## Computed elastic constant C44, shear modulus and minimum optical phonon frequency for crystals with the half-Heusler structure

This memo covers 12 crystals with the half-Heusler structure. Their elastic constant C44, shear modulus and minimum optical phonon frequency come from r2SCAN calculations run in the unnamed plane-wave code and are given in the table that follows.

```
crystal  C44 (GPa)  shear modulus (GPa)  min. optical phonon at Γ (cm⁻¹)
InCuAg        13.1                13.64                              113
VFeBi         16.4                34.35                              194
CuAgSn        24.6                23.41                              116
CuAgPt        25.8                27.09                              137
VRuSi         37.9                33.09                              193
LuPtBi        47.4                45.84                              118
NbRuSi        68.5                55.80                              189
ZrPtSi        79.8                69.54                              210
NbNiSi        83.3                78.74                              257
TiPtSi        99.8                77.51                              256
RuWSi        113.3                89.66                              208
TiNiSi       113.6               104.96                              302
```

The table shows a positive tendency between elastic constant C44 and shear modulus. A higher elastic constant C44 mostly comes with a higher shear modulus. When CuAgPt and VFeBi are compared, the tendency is reversed: CuAgPt has the higher elastic constant C44, 25.8 GPa against 16.4 GPa, yet its shear modulus is lower, 27.09 GPa against 34.35 GPa. Splitting the table by whether the crystals contain silicon gives a mean elastic constant C44 of 85.2 GPa for those 7 crystals and 25.5 GPa for the rest.